Below are the minimum direct gap and entropy at 298 K for 16 crystals that contain gallium, calculated with PBEsol as implemented in VASP 6.6.1.

```
crystal            minimum direct gap (eV)  entropy at 298 K (J/(K·mol of atoms))
ScGaN2 (Cm)                          0.754                                     17
ScAlGa2N4 (Cmmm)                     0.490                                     17
Sc3GaN4 (I4/mmm)                     0.444                                     18
GaInO3 (P6_3/mmc)                    1.764                                     19
GaF3 (R-3c)                          4.992                                     22
ScGa2Cu3O6 (C2/m)                    1.456                                     22
Ga2InP3 (Imm2)                       1.216                                     28
SrGaGeH (P3m1)                       0.416                                     29
GaAl3As4 (Pm)                        1.100                                     29
BaGaGeH (P3m1)                       0.226                                     30
GaIn3P4 (P-43m)                      0.768                                     31
GaInAsP (R3m)                        0.313                                     32
BaGaSnH (P3m1)                       0.319                                     33
AlGa3Sb4 (R3m)                       0.169                                     37
AlGaInSb3 (Imm2)                     0.187                                     39
GaInCu2Te4 (I-4)                     0.211                                     42
```

As a rough rule in this table, the entropy at 298 K is lower for crystals whose minimum direct gap is larger, although not every pair follows it. This does not hold for GaF3 and ScGaN2: the minimum direct gap of GaF3 is larger (4.992 eV compared with 0.754 eV), but its entropy at 298 K is higher, 22 J/(K·mol of atoms) against 17 J/(K·mol of atoms). The 3 crystals that contain nitrogen have a mean entropy at 298 K of 17 J/(K·mol of atoms), against 30 J/(K·mol of atoms) for the rest. Despite a very similar minimum direct gap, 0.754 eV and 0.768 eV, the entropy at 298 K of ScGaN2 (17 J/(K·mol of atoms)) is clearly different from that of GaIn3P4 (31 J/(K·mol of atoms)).